# On the density and volume per atom of crystals that contain titanium

This section turns to 15 crystals that contain titanium, whose density and volume per atom were computed with PET-OMAD-S as implemented in UPET and are listed in the table that follows. It should be kept in mind that the mean atomic mass is determined by the formula and is not an outcome of the calculations.

| crystal | structure | density (g/cm³) | mean atomic mass (u) | volume per atom (Å³) |
|---|---|---|---|---|
| CaTiO3 | I4/mcm | 4.09 | 27 | 11.0 |
| TiNbO4 | Cmmm | 5.15 | 34 | 11.0 |
| TiSi2 | Immm | 4.17 | 35 | 13.8 |
| HfTi3O8 | Cm | 5.01 | 38 | 12.4 |
| BaSrTi2O6 | P4/mmm | 5.69 | 42 | 12.2 |
| Ti2Nb2CN3 | I4/mmm | 6.88 | 42 | 10.1 |
| TiIrO4 | Cmmm | 7.99 | 51 | 10.5 |
| ZrTi2TaSi4 | Pmmm | 6.49 | 60 | 15.4 |
| Ti2Mo | I4/mmm | 6.68 | 64 | 15.9 |
| TiSnPb2O6 | P4/mmm | 8.79 | 68 | 12.8 |
| SrTi2SnSe6 | P4/mmm | 5.37 | 78 | 24.0 |
| TiMo2 | Fmmm | 8.64 | 80 | 15.4 |
| TiTaCuRu | F-43m | 11.11 | 98 | 14.7 |
| BaTiAg2Sb4 | P4mm | 7.44 | 111 | 24.8 |
| ZrTiTa2Ir4Si4 | Pm | 12.96 | 115 | 14.8 |

As a rough tendency, rather than a strict rule, the volume per atom is larger for those crystals whose mean atomic mass is higher. An exception can be seen in TiIrO4 compared with TiSi2, since TiIrO4 has a higher mean atomic mass (51 u as opposed to 35 u) but a smaller volume per atom (10.5 Å³ as opposed to 13.8 Å³). Another case runs against the trend. Although the mean atomic mass of TiTaCuRu is higher than that of Ti2Mo (98 u versus 64 u), the volume per atom of TiTaCuRu is smaller, at 14.7 Å³ compared with 15.9 Å³. The mean volume per atom is 11.7 Å³ among the 6 crystals that contain oxygen and 16.5 Å³ among those that do not. Of all the crystals listed, BaTiAg2Sb4 shows the largest volume per atom (24.8 Å³), while the smallest volume per atom belongs to Ti2Nb2CN3 (10.1 Å³).